Mean nearest-neighbour distance and maximum atomic spin moment for a set of crystals that contain vanadium

This table covers 8 crystals that contain vanadium. The mean nearest-neighbour distance and maximum atomic spin moment shown for each were calculated with r2SCAN, with VASP 6.6.1 as the code.

```
crystal    structure  mean nearest-neighbour distance (Å)  max. spin moment of an atom (μB)
HfTiV2O8          P1                               1.8608                             1.056
VBeAg2Se4        I-4                               2.3512                             1.309
V3WO8           C2/m                               1.9325                             1.621
Ba2VPN4         P4mm                               2.0573                             1.021
NbVO4           C2/c                               1.9395                             1.766
Ti2VWSe8        Cmm2                               2.4886                             1.922
V2AlO4          Imma                               1.9395                             2.316
K4VBiCl12       R-3m                               2.6842                             0.848
```

Comparing the mean nearest-neighbour distance with the maximum atomic spin moment across the table shows no clear pattern. Of all the crystals listed, V2AlO4 has the largest maximum atomic spin moment at 2.316 μB, while K4VBiCl12 has the smallest at 0.848 μB. V3WO8 and V2AlO4 have nearly the same mean nearest-neighbour distance (1.9325 Å and 1.9395 Å), but clearly different maximum atomic spin moments: 1.621 μB for V3WO8 and 2.316 μB for V2AlO4.